## The maximum atomic spin moment, band gap and density of crystals of space group I-42m

The table below lists the maximum atomic spin moment, band gap and density of 8 crystals of space group I-42m, calculated with PBE in Quantum ESPRESSO.

| crystal | max. spin moment of an atom (μB) | band gap (eV) | density (g/cm³) |
|---|---|---|---|
| GeFe2O4 | 3.33 | 0.00 | 4.416 |
| GeNi2O4 | 1.51 | 0.00 | 4.578 |
| MnCu2SnS4 | 3.95 | 0.00 | 4.298 |
| La4MnFeRu2Si4 | 2.29 | 0.00 | 6.442 |
| NaLaRu2O6 | 1.06 | 0.00 | 6.395 |
| BaRu2PbO6 | 1.04 | 0.00 | 8.227 |
| Li4VMnCo2P4 | 1.83 | 0.00 | 3.717 |
| SrRu2PbO6 | 0.98 | 0.00 | 7.869 |

On the whole, the density is lower where the maximum atomic spin moment is larger. Compared with Li4VMnCo2P4, GeFe2O4 has the larger maximum atomic spin moment (3.33 μB against 1.83 μB) and nevertheless the higher density (4.416 g/cm³ against 3.717 g/cm³), contrary to the tendency. Averaged over the 4 crystals that contain ruthenium, the density is 7.233 g/cm³. For the others, the mean is 4.252 g/cm³. The density ranges from 3.717 g/cm³ for Li4VMnCo2P4 to 8.227 g/cm³ for BaRu2PbO6.

Band gaps calculated with PBE are usually smaller than measured values.